Volume per atom, density and band gap of crystals of space group Fm-3m

The table lists volume per atom, density and band gap for 8 crystals of space group Fm-3m. All values were calculated with PBE in CP2K 2026.2.

\begin{tabular}{lrrr}
\hline
crystal & volume per atom (Å³) & density (g/cm³) & band gap (eV) \\
\hline
Li2GaInI6 & 42.78 & 3.7 & 0.0 \\
Cs2AgBiBr6 & 38.12 & 4.6 & 1.3 \\
K2YAgBr6 & 35.67 & 3.5 & 3.0 \\
Rb2WCl6 & 29.57 & 3.5 & 0.0 \\
K2AlAgCl6 & 26.28 & 2.7 & 2.2 \\
KNa2AlF6 & 15.74 & 2.4 & 5.2 \\
Sr2HfPbO6 & 14.95 & 7.3 & 2.2 \\
Ca2SnPbO6 & 14.65 & 5.7 & 0.0 \\
\hline
\end{tabular}

No clear trend links the density to the volume per atom here. Density equals mean atomic mass over volume per atom. Mass in u over volume in Å³, times 1.6605, gives g/cm³. For volume per atom, Li2GaInI6 leads with 42.78 Å³. Ca2SnPbO6 comes last with 14.65 Å³.